We ran HSE06 calculations in VASP for 7 point defects in crystals that contain bromine, and the table shows the resulting gap between filled and empty levels and maximum atomic spin moment. We started from structures that had been relaxed with PBE+D3(BJ).

| crystal | crystal structure | defect | gap between filled and empty levels (eV) | max. spin moment of an atom (μB) |
|---|---|---|---|---|
| Hf2BrN2Cl | R3m | Hf vacancy (site 2 of 2), cell of 23 atoms | 1.01 | 0.545 |
| Ti2BrN2Cl | R3m | Ti vacancy (site 2 of 2), cell of 23 atoms | 0.34 | 0.537 |
| BeBr2 | Ibam | Se-doped, cell of 30 atoms | 2.29 | 0.528 |
| MgBr2 | CdI2 type | Se-doped, −0.5% biaxial strain in the (0001) plane, cell of 27 atoms | 1.67 | 0.500 |
| Ca2H2BrCl | P4mm | S-doped, cell of 24 atoms | 1.27 | 0.458 |
| CdBr2 | R-3m | Br interstitial, cell of 37 atoms | 1.59 | 0.412 |
| Sb4S4I3Br | Pm | As-doped, cell of 24 atoms | 0.26 | 0.185 |

The largest maximum atomic spin moment in this set belongs to the Hf vacancy in Hf2BrN2Cl (0.545 μB). The smallest belongs to As-doped Sb4S4I3Br (0.185 μB). If you compare gap between filled and empty levels with maximum atomic spin moment row by row, no consistent trend shows up. Of the crystals in the table, 3 contain chlorine. Their mean maximum atomic spin moment is 0.513 μB, while the rest average 0.406 μB.